# Density, formation energy, volume per atom and net spin moment per atom for a set of crystals that contain phosphorus

We consider here 6 crystals that contain phosphorus, whose density, formation energy, volume per atom and net spin moment per atom were computed with PBE in VASP and are listed in the table that follows.

```
crystal            density (g/cm³)  formation energy (eV/atom)  volume per atom (Å³)  net moment per atom (μB)
V2AsPO8 (Amm2)                 4.0                      -1.918                  11.6                      0.33
MnCo2WP2 (Pmn2_1)              9.8                      -0.532                  11.8                      0.57
LiMoP2O8 (P2_1/c)              3.3                      -2.103                  12.5                      0.08
MgCoPCl (I-4m2)                3.4                      -0.403                  18.1                      0.51
MnZnPI (P3m1)                  4.9                      -0.081                  23.5                      1.22
K2Mn2AsP (P4mm)                2.8                      -0.431                  28.9                      0.00
```

There is a general tendency for the formation energy to be higher in those crystals whose volume per atom is larger. Compare LiMoP2O8 with V2AsPO8. With 12.5 Å³ against 11.6 Å³, LiMoP2O8 has a larger volume per atom, yet its formation energy of -2.103 eV/atom is lower than the -1.918 eV/atom of V2AsPO8. V2AsPO8 and MnCo2WP2 have almost the same volume per atom (11.6 Å³ and 11.8 Å³), but clearly different formation energies: -1.918 eV/atom and -0.532 eV/atom.

It is usual for PBE to give slightly too large a volume, and therefore slightly too low a density.